The following table reports calculated minimum direct gaps for 7 crystals of three elements. The calculations were made with HSE06@PBE, and GPAW 26.7.0 was used throughout. Structural relaxation preceded these calculations and was carried out with PBEsol. The column of mean atomic mass is derived from the chemical formulae rather than from the calculations.

| crystal | mean atomic mass (u) | minimum direct gap (eV) |
|---|---|---|
| YTaO4 (C2/c) | 55.64 | 6.0 |
| BaSb2O6 (P-31m) | 52.98 | 4.8 |
| KLaO2 (R-3m) | 52.50 | 5.4 |
| InAlN2 (Pmn2_1) | 42.45 | 2.2 |
| AlGaS3 (C2/m) | 38.58 | 1.8 |
| SrSiN2 (P2_1/c) | 35.93 | 4.4 |
| YAl3N4 (Pm) | 28.23 | 4.3 |

The largest minimum direct gap in the table belongs to YTaO4 (6.0 eV). The smallest is that of AlGaS3 (1.8 eV). In general, a higher mean atomic mass is accompanied by a larger minimum direct gap, though the relation is not strict. An exception is found in InAlN2 and SrSiN2. The mean atomic mass of InAlN2 is higher (42.45 u against 35.93 u), but its minimum direct gap, at 2.2 eV, is smaller than that of SrSiN2, at 4.4 eV. Taking separately the 3 crystals that contain aluminium, one obtains a mean minimum direct gap of 2.8 eV. The remaining crystals give 5.2 eV.